Computed change in volume per atom and distance to the site's neighbours of selected point defects in crystals that contain nitrogen

The table below lists the change in volume per atom and distance to the site's neighbours of 8 point defects in crystals that contain nitrogen, as calculated with PET-MAD-S 1.6 in UPET 0.3.1.

```json
[
  {"crystal": "TaNbN", "crystal structure": "P31m", "defect": "16.7% Sb", "change in volume (%)": 3.06, "mean distance to neighbours (Å)": 2.61},
  {"crystal": "W2MoN3", "crystal structure": "P-6m2", "defect": "Se-doped, +2% biaxial strain in the (0001) plane, cell of 24 atoms", "change in volume (%)": 3.37, "mean distance to neighbours (Å)": 2.43},
  {"crystal": "Ti3Nb2CN4", "crystal structure": "Cm", "defect": "Ta-doped, cell of 30 atoms", "change in volume (%)": -0.10, "mean distance to neighbours (Å)": 2.19},
  {"crystal": "GaInN2", "crystal structure": "R3m", "defect": "Zn-doped, cell of 28 atoms", "change in volume (%)": -1.92, "mean distance to neighbours (Å)": 2.01},
  {"crystal": "TiN", "crystal structure": "rock salt", "defect": "3.7% O", "change in volume (%)": 0.08, "mean distance to neighbours (Å)": 2.21},
  {"crystal": "TaMoN", "crystal structure": "P4/nmm", "defect": "Nb-doped, cell of 24 atoms", "change in volume (%)": 0.13, "mean distance to neighbours (Å)": 2.24},
  {"crystal": "Hf2Ti3C2N3", "crystal structure": "R3m", "defect": "11.1% Cl", "change in volume (%)": 3.92, "mean distance to neighbours (Å)": 2.47},
  {"crystal": "ScN", "crystal structure": "rock salt", "defect": "6.25% O", "change in volume (%)": -0.07, "mean distance to neighbours (Å)": 2.28}
]
```

Crystals with a larger change in volume per atom tend, on the whole, to have a larger distance to the site's neighbours as well. An exception is Se-doped W2MoN3 compared with TaNbN with 16.7% Sb: its change in volume per atom is larger, 3.37 % against 3.06 %, yet its distance to the site's neighbours, 2.43 Å, is smaller than the 2.61 Å of TaNbN with 16.7% Sb. Of all entries, the change in volume per atom is largest for Hf2Ti3C2N3 with 11.1% Cl and smallest for Zn-doped GaInN2, the values being 3.92 % and -1.92 % respectively.